**A table of change in volume per atom, gap between filled and empty levels and distance to the site's neighbours for selenium-doped crystals**

We calculated the change in volume per atom, gap between filled and empty levels and distance to the site's neighbours of 8 selenium-doped crystals with r2SCAN, using the unnamed plane-wave code. The results are shown in the table below.

| crystal | crystal structure | defect | change in volume (%) | gap between filled and empty levels (eV) | mean distance to neighbours (Å) |
|---|---|---|---|---|---|
| MgWO4 | P2/c | Se-doped, cell of 24 atoms | 11.813 | 2.2 | 2.29 |
| Ca2SiO4 | I4/mmm | Se-doped, cell of 35 atoms | 8.490 | 4.5 | 2.31 |
| ZnGaNO | Pca2_1 | Se-doped, cell of 32 atoms | 5.670 | 0.0 | 2.37 |
| ZnGeP2 | I-42d | Se-doped, cell of 32 atoms | 1.454 | 0.0 | 2.51 |
| In2AsP | Pmn2_1 | Se-doped, cell of 32 atoms | 1.214 | 0.0 | 2.74 |
| MgS | rock salt | Se-doped, cell of 54 atoms | 0.598 | 3.4 | 2.66 |
| Cu2ZnSnS4 | I-4 | Se-doped, cell of 40 atoms | −0.047 | 0.7 | 2.49 |
| MgTe | NiAs type | Se-doped, cell of 48 atoms | −0.874 | 1.5 | 2.85 |

Of all the crystals in the table, Se-doped MgTe has the largest distance to the site's neighbours, at 2.85 Å, and Se-doped MgWO4 has the smallest distance to the site's neighbours, at 2.29 Å. There is a tendency in the table: where the distance to the site's neighbours is larger, the change in volume per atom is usually smaller. It is a tendency, not a strict law, so some crystals may not follow it. We can see an exception when we compare Se-doped In2AsP with Se-doped Cu2ZnSnS4. Se-doped In2AsP has the larger distance to the site's neighbours (2.74 Å against 2.49 Å), and yet its change in volume per atom of 1.214 % is larger than the −0.047 % of Se-doped Cu2ZnSnS4.